## Density, net spin moment per atom and mean nearest-neighbour distance of crystals of space group R-3m

The density, net spin moment per atom and mean nearest-neighbour distance given here for 16 crystals of space group R-3m are calculated values (PBEsol, VASP).

| crystal | density (g/cm³) | net moment per atom (μB) | mean nearest-neighbour distance (Å) |
|---|---|---|---|
| Fe2CoNi | 8.86 | 1.73 | 2.475 |
| InFe2O4 | 5.83 | 1.29 | 1.998 |
| CrFeCo4Ge2 | 8.94 | 1.24 | 2.429 |
| In2Fe3 | 8.65 | 1.17 | 2.530 |
| CaMn4O8 | 4.25 | 0.77 | 1.946 |
| CaCr4O8 | 3.95 | 0.77 | 1.966 |
| NaCrO2 | 4.38 | 0.75 | 2.093 |
| NaCrSe2 | 4.79 | 0.75 | 2.637 |
| KNdTe2 | 5.01 | 0.75 | 3.234 |
| CoNi6Pt | 11.28 | 0.68 | 2.374 |
| ErNbO2 | 10.32 | 0.62 | 2.260 |
| TiCrN2 | 5.99 | 0.51 | 2.060 |
| NaPrS2 | 4.04 | 0.50 | 2.830 |
| Ba3Mn2Se8 | 5.38 | 0.31 | 2.448 |
| NiAgO2 | 7.43 | 0.20 | 1.969 |
| Mn2TeSe | 6.45 | 0.00 | 2.684 |

Among the listed crystals, the net spin moment per atom is largest for Fe2CoNi (1.73 μB) and smallest for Mn2TeSe (0.00 μB). Sorting the crystals by net spin moment per atom does not produce any clear ordering in mean nearest-neighbour distance. For the 4 crystals that contain iron, the mean net spin moment per atom is 1.36 μB. For the remaining crystals it is 0.55 μB.